This table covers 8 point defects in crystals that contain tin. It shows gap between filled and empty levels and maximum atomic spin moment. These were computed with PBE0, using VASP. Before these calculations, the structures had been relaxed with PBE.

| crystal | crystal structure | defect | gap between filled and empty levels (eV) | max. spin moment of an atom (μB) |
|---|---|---|---|---|
| Cs2SnI3Br3 | Fmm2 | Se-doped, cell of 36 atoms | 2.00 | 0.434 |
| SiSnC2 | P6_3mc | 25% Bi | 1.59 | 0.402 |
| MgSn2PbO6 | R3 | N-doped, cell of 30 atoms | 1.90 | 0.337 |
| Si3SnC4 | P3m1 | Sc-doped, +1.5% biaxial strain in the (0001) plane, cell of 32 atoms | 0.00 | 0.135 |
| GeSnTeS | R3m | Al-doped, cell of 28 atoms | 1.14 | 0.120 |
| Si3Sn | P3m1 | P-doped, cell of 36 atoms | 0.64 | 0.062 |
| Cs2SnI6 | Fm-3m | Cs vacancy, cell of 35 atoms | 0.49 | 0.031 |
| Si3Ge4Sn | Pmm2 | Si vacancy (site 2 of 2), cell of 31 atoms | 0.00 | 0.000 |

Crystals with a larger maximum atomic spin moment mostly have a larger gap between filled and empty levels as well. Sc-doped Si3SnC4 and P-doped Si3Sn are one exception. The maximum atomic spin moment of Sc-doped Si3SnC4 is larger (0.135 μB against 0.062 μB). But its gap between filled and empty levels is smaller (0.00 eV against 0.64 eV). For the 4 crystals that contain silicon, the mean gap between filled and empty levels comes to 0.56 eV. For all other crystals, it comes to 1.38 eV.